The following table summarises the band gap and effective electron mass of 9 crystals that contain bismuth, each calculated with GLLB-SC as implemented in GPAW. The geometries entering these calculations come from a prior relaxation with PBE+D3(BJ).

<table>
<tr><th>crystal</th><th>structure</th><th>band gap (eV)</th><th>electron mass (mₑ)</th></tr>
<tr><td>BiSbI6</td><td>P312</td><td>2.95</td><td>0.39</td></tr>
<tr><td>Bi2SbAsS4I4</td><td>Pm</td><td>2.27</td><td>0.40</td></tr>
<tr><td>CuBiSbCl</td><td>P3m1</td><td>0.86</td><td>0.30</td></tr>
<tr><td>Bi2Te2ICl</td><td>P3m1</td><td>1.82</td><td>0.26</td></tr>
<tr><td>Bi2SeSCl2</td><td>Pmc2_1</td><td>2.95</td><td>0.70</td></tr>
<tr><td>BiSbI6</td><td>R3</td><td>3.37</td><td>0.54</td></tr>
<tr><td>BiSBr</td><td>Pnma</td><td>3.29</td><td>0.47</td></tr>
<tr><td>Bi4Sb4Te3Se3S6</td><td>Pm</td><td>0.60</td><td>0.23</td></tr>
<tr><td>YBiI6</td><td>R3</td><td>4.51</td><td>1.88</td></tr>
</table>

The effective electron mass is largest for YBiI6 (1.88 mₑ) and smallest for Bi4Sb4Te3Se3S6 (0.23 mₑ). Looking down the table, one sees that the band gap mostly follows the effective electron mass: crystals with a larger effective electron mass usually have a larger band gap. The trend does not hold for Bi2SeSCl2 and BiSBr. Although Bi2SeSCl2 has the larger effective electron mass of the two (0.70 mₑ against 0.47 mₑ), its band gap is smaller than that of BiSBr (2.95 eV against 3.29 eV). The mean effective electron mass is 0.37 mₑ for the 5 crystals that contain antimony and 0.83 mₑ for all other entries.